For 7 single layers that contain sulfur, the effective hole mass and band gap were calculated with LDA, using VASP 6.6.1, and are collected in the table below. The structures used here come from an earlier relaxation with PBE+D3(BJ).

```
crystal   hole mass (mₑ)  band gap (eV)
GaInSeS            0.273            1.2
ZrSnSe3S           0.276            0.7
As4Se3S3           0.402            0.8
W2SeS3             0.442            1.8
W3Se2S4            0.456            1.8
WMoSe3S            0.554            1.5
GaS                2.366            2.4
```

On the whole, the effective hole mass and the band gap rise together: where the effective hole mass is larger, the band gap is mostly larger too. An exception can be seen in WMoSe3S and W2SeS3. With an effective hole mass of 0.554 mₑ against 0.442 mₑ, WMoSe3S has the larger effective hole mass, and still its band gap is smaller: 1.5 eV against 1.8 eV for W2SeS3.